## Calculated minimum optical phonon frequency, transverse speed of sound and longitudinal speed of sound for crystals of space group P6_3/mmc

This table holds calculated minimum optical phonon frequency, transverse speed of sound and longitudinal speed of sound for 12 crystals of space group P6_3/mmc. The method was PET-OMAD-S, run in UPET 0.3.1.

\begin{tabular}{lrrr}
\hline
crystal & min. optical phonon at Γ (cm⁻¹) & transverse speed of sound (km/s) & longitudinal speed of sound (km/s) \\
\hline
Ta2PC & 90 & 3.26 & 5.731 \\
LiGaC & 75 & 3.37 & 5.951 \\
BaAgAs & 62 & 2.11 & 3.653 \\
BaLiAs & 62 & 2.38 & 3.937 \\
V4InC3 & 57 & 4.23 & 7.297 \\
Ta2Al3C4 & 51 & 4.21 & 7.046 \\
KZnAs & 46 & 2.45 & 4.169 \\
Hf4AlN3 & 36 & 3.07 & 5.282 \\
K3Sb & 35 & 1.65 & 2.966 \\
Rb3As & 33 & 1.23 & 2.316 \\
LiAlGa & 31 & 2.05 & 4.554 \\
RbAuTe & 29 & 1.52 & 2.740 \\
\hline
\end{tabular}

Here minimum optical phonon frequency and transverse speed of sound mostly rise together. A higher minimum optical phonon frequency usually comes with a higher transverse speed of sound. Ta2PC is an exception. Its minimum optical phonon frequency is higher than that of V4InC3 (90 cm⁻¹ against 57 cm⁻¹). Yet its transverse speed of sound is lower: 3.26 km/s against 4.23 km/s. Likewise, compare BaAgAs with Hf4AlN3. With 62 cm⁻¹, BaAgAs has the higher minimum optical phonon frequency, while Hf4AlN3 has 36 cm⁻¹. Still, the transverse speed of sound of BaAgAs is lower: 2.11 km/s, whereas Hf4AlN3 has 3.07 km/s. 4 crystals in the table contain carbon. Their mean minimum optical phonon frequency is 68 cm⁻¹. The rest average 42 cm⁻¹.